### Table: density of states near the Fermi level and mean nearest-neighbour distance of crystals of four elements

The table below lists the density of states near the Fermi level and mean nearest-neighbour distance of 10 crystals of four elements, calculated with PBE in VASP.

| crystal | structure | DOS within 0.2 eV of the Fermi level (states/eV per atom) | mean nearest-neighbour distance (Å) |
|---|---|---|---|
| MoSnPbC | P3m1 | 0.7 | 2.268 |
| Ti4AlInN2 | P-6m2 | 0.5 | 2.298 |
| MgZrOs2C4 | P4mm | 0.5 | 1.776 |
| TiTaSi2Ge2 | C2 | 0.3 | 2.596 |
| V2CrWN2 | P4mm | 0.5 | 2.024 |
| HfNb2CN2 | I4mm | 0.3 | 2.201 |
| Al2AgPtRu2 | P4mm | 0.5 | 2.635 |
| Ta2NbMo2C5 | I4/mmm | 0.4 | 2.204 |
| Al2NiAgRu | I4mm | 0.5 | 2.523 |
| MnFeCoNi | P4mm | 0.9 | 2.473 |

For this set of crystals, the mean nearest-neighbour distance neither rises nor falls consistently with the density of states near the Fermi level. The largest mean nearest-neighbour distance here is that of Al2AgPtRu2, 2.635 Å, and the smallest is found for MgZrOs2C4, 1.776 Å.